Listed below are the volume per atom and density of states near the Fermi level of 19 crystals of three elements. All values were obtained from PBEsol calculations in SIESTA.

```
crystal   structure  volume per atom (Å³)  DOS within 0.2 eV of the Fermi level (states/eV per atom)
SrPd2O6       P-31m                 13.59                                                       1.13
ZrPdF6          R-3                 14.89                                                       1.02
CoNiS3          R-3                 14.04                                                       0.76
LaGa2Ni        Cmmm                 19.26                                                       0.71
GaAg3O3         R32                 14.35                                                       0.64
AlNi2Ag     Heusler                 12.71                                                       0.59
TiTaRe2        P2/m                 15.42                                                       0.50
CaZrAl8        C2/m                 18.94                                                       0.49
Ta2RuN3       P-62m                 10.90                                                       0.42
Mg6PdSb        Amm2                 20.74                                                       0.41
V2SeO2       I4/mmm                 12.39                                                       0.35
NbV2N3          P-6                  9.98                                                       0.28
In4AgAu3         R3                 20.70                                                       0.27
Zn3Te2S      I4/mmm                 21.17                                                       0.27
PdPtSn2      Pmn2_1                 19.32                                                       0.25
LiGa2Pt     Heusler                 14.28                                                       0.22
MgHg2O3       P-3m1                 12.51                                                       0.22
VGaFe2      Heusler                 11.37                                                       0.17
Ga3SbP2        P3m1                 23.16                                                       0.03
```

Of the crystals in the table, SrPd2O6 has the highest density of states near the Fermi level (1.13 states/eV per atom) and Ga3SbP2 the lowest density of states near the Fermi level (0.03 states/eV per atom). Within this table, the density of states near the Fermi level cannot be inferred from the volume per atom. The two show no clear trend. With volume per atom values of 14.04 Å³ and 14.28 Å³, CoNiS3 and LiGa2Pt are nearly identical in this respect, yet their density of states near the Fermi level values, 0.76 states/eV per atom and 0.22 states/eV per atom, differ clearly. A mean density of states near the Fermi level of 0.70 states/eV per atom is found for the 4 crystals that contain palladium, and one of 0.39 states/eV per atom for the rest.